Computed minimum direct gaps in crystals that contain calcium

I ran HSE06@PBE calculations in GPAW 26.7.0 for 14 crystals that contain calcium, and the table gives the resulting minimum direct gaps. The geometries came from an earlier relaxation with LDA. The mean atomic mass did not need a calculation and simply followed from the chemical formula. Whether all of these crystals can be made was not something the calculations could show, and a few exist only on paper.

```
crystal	structure	minimum direct gap (eV)	mean atomic mass (u)
Sr2CaF6	P-3m1	9.50	36.59
CaClF	half-Heusler	8.45	31.51
CaClF	P4/nmm	7.27	31.51
BaCaCl2F2	P4mm	6.51	47.72
CaO	rock salt	5.99	28.04
SrCaHf2O6	P4/mmm	5.69	58.07
CaBe3O8	R-3	4.67	16.26
Ba3CaO8	R-3	4.60	48.34
CaSnO3	R3m	4.58	41.36
SrCaS2	R-3m	4.08	47.95
SrCaPt3O8	R3m	2.74	64.69
CaLiBi	half-Heusler	2.25	85.33
CaBe2As2	P-3m1	2.25	41.59
BaCa2As2	P-3m1	2.22	73.47
```

There was a general tendency for a larger minimum direct gap to go with a lower mean atomic mass. Sr2CaF6 and CaBe3O8 did not fit this. The minimum direct gap of Sr2CaF6 was larger (9.50 eV against 4.67 eV), but its mean atomic mass was higher, 36.59 u against 16.26 u. The 4 crystals that contain fluorine had a mean minimum direct gap of 7.93 eV, against 3.91 eV for the rest.